Crystals that contain zinc: band gaps

The table lists the band gaps of 16 crystals that contain zinc, as calculated with PBEsol+D3(BJ) in GPAW. Relaxation of the crystal structures had been carried out with PBE before these calculations. The column of mean atomic mass is taken from the formulae and does not depend on the calculations.

| crystal | mean atomic mass (u) | band gap (eV) |
|---|---|---|
| Zn2Hg2SeS3 (Pmm2) | 88 | 0.209 |
| CaZnSn2 (P4/mmm) | 86 | 0.000 |
| ZnCdO2 (P-4m2) | 52 | 0.000 |
| ZnAl6SnN8 (Pm) | 29 | 2.199 |
| CaZnCd2O4 (Pm) | 49 | 0.618 |
| ZnCdTe2 (R3m) | 108 | 0.533 |
| MgZnO2 (Pmn2_1) | 30 | 1.599 |
| ZnCuPb2O6 (R3) | 64 | 0.000 |
| ZnCu (CsCl type) | 64 | 0.000 |
| MgZnO2 (R-3m) | 30 | 2.342 |
| Mg3Zn5Se7S (Pm) | 62 | 1.488 |
| Ba3Zn3AsPTeO14 (P3) | 46 | 2.535 |
| MgZn2CdTeS3 (Pmm2) | 61 | 0.527 |
| HgZnTe2 (R3m) | 130 | 0.000 |
| MgZnSi2O6 (R3) | 24 | 4.266 |
| ZnCdTe2 (R-3m) | 108 | 0.000 |

In most cases, the mean atomic mass is lower where the band gap is larger. The tendency is not followed by ZnCdTe2 (R3m) and ZnCdO2. Although the band gap of ZnCdTe2 (R3m) is larger (0.533 eV against 0.000 eV), its mean atomic mass is higher than that of ZnCdO2 (108 u against 52 u). Nearly equal band gap (0.533 eV for ZnCdTe2 (R3m), 0.527 eV for MgZn2CdTeS3) does not imply similar mean atomic mass here, as the values of 108 u and 61 u show. The 5 crystals that contain magnesium have a mean band gap of 2.044 eV, against 0.554 eV for the remaining ones.